**Computed minimum direct gap, ionisation energy and electron affinity of films that contain oxygen**

The minimum direct gap, ionisation energy and electron affinity shown here for 9 films that contain oxygen come from r2SCAN+D4 calculations run in VASP. Before these calculations, all structures were relaxed with PBEsol.

\begin{tabular}{lrrrrr}
\hline
crystal & crystal structure & film & minimum direct gap (eV) & ionisation energy (eV) & electron affinity (eV) \\
\hline
Mg2ZnO3(10-10) & P-3m1 & 10.4 Å & 0.36 & 4.0 & 3.67 \\
Al2O3(001) & C2/m & 10.9 Å & 3.52 & 6.9 & 3.39 \\
CdO(11-20) & wurtzite & 7.3 Å & 1.05 & 6.1 & 5.12 \\
In2O3(0001) & R-3c & 9.7 Å & 1.96 & 6.8 & 4.81 \\
SiO2(001) & P4\_32\_12 & 8.8 Å & 4.29 & 8.4 & 4.15 \\
CdBiBrO2(010) & P2\_1/m & 8.4 Å & 3.34 & 6.6 & 3.23 \\
TeO2(101) & P4\_32\_12 & 8.1 Å & 2.66 & 6.3 & 3.62 \\
Bi2SeO2(101) & I4/mmm & 11.1 Å & 1.84 & 4.7 & 3.00 \\
LiAlO2(11-20) & R-3m & 4.2 Å & 3.10 & 5.5 & 2.37 \\
\hline
\end{tabular}

- Where the minimum direct gap is larger, the ionisation energy tends to be higher too.
- Against the tendency, LiAlO2(11-20) has a larger minimum direct gap than In2O3(0001) (3.10 eV against 1.96 eV) and still an ionisation energy that is lower, 5.5 eV against 6.8 eV.
- Ionisation energy ranges from 4.0 eV for Mg2ZnO3(10-10) to 8.4 eV for SiO2(001).